# Maximum atomic spin moment and band gap of crystals that contain chromium

Values for maximum atomic spin moment and band gap of 7 crystals that contain chromium come from WC calculations run in GPAW. The structures were relaxed with r2SCAN beforehand. The mean atomic mass needs no calculation, just the formula.

```
crystal             max. spin moment of an atom (μB)  band gap (eV)  mean atomic mass (u)
HfTiCr2N2 (Pm)                                   0.9            0.0                  59.7
CrRh3 (Cu3Au type)                               1.8            0.0                  90.2
CrO2 (P4_2/mnm)                                  2.0            0.0                  28.0
Ti2CrN3 (P-3m1)                                  2.3            0.0                  31.6
CrAgO2 (R-3m)                                    2.7            0.4                  48.0
CrAuO2 (R-3m)                                    2.7            0.6                  70.2
CuCrO2 (R-3m)                                    2.7            1.0                  36.9
```

Where the maximum atomic spin moment is larger, the band gap is mostly larger as well. Averaged over the 4 crystals that contain oxygen, the maximum atomic spin moment is 2.5 μB, against 1.7 μB for the rest.